This brief covers 7 crystals of two elements. The maximum atomic spin moment, degree of spin polarisation near the Fermi level and density of states near the Fermi level in the table come from my LDA calculations in Quantum ESPRESSO. Before these calculations, all structures were relaxed with PBEsol. I took the mean atomic mass from the formula, not from the calculations.

```
crystal	max. spin moment of an atom (μB)	mean atomic mass (u)	degree of spin polarisation (%)	DOS within 0.2 eV of the Fermi level (states/eV per atom)
NiPt (WC type)	0.82	127	74.5	1.7
FeNi (CsCl type)	2.68	57	79.4	1.6
Fe4P (Pm-3m)	3.01	51	41.9	1.3
Fe4Ni (I4/mmm)	2.59	56	44.2	1.3
CrGe (P2_13)	0.31	62	11.1	1.2
Co2Ni (CdI2 type)	1.65	59	66.8	0.9
Fe3As (Pm-3n)	2.19	61	32.0	0.7
```

The maximum atomic spin moment is largest for Fe4P and smallest for CrGe, at 3.01 μB and 0.31 μB respectively. As a rule, the maximum atomic spin moment is smaller where the mean atomic mass is higher, with some exceptions. I note an exception in NiPt and CrGe. The mean atomic mass is 127 u for NiPt and 62 u for CrGe, and the maximum atomic spin moment is 0.82 μB and 0.31 μB, so the maximum atomic spin moment of NiPt is larger. Averaged over the 4 crystals that contain iron, the maximum atomic spin moment is 2.62 μB, against 0.93 μB for the rest.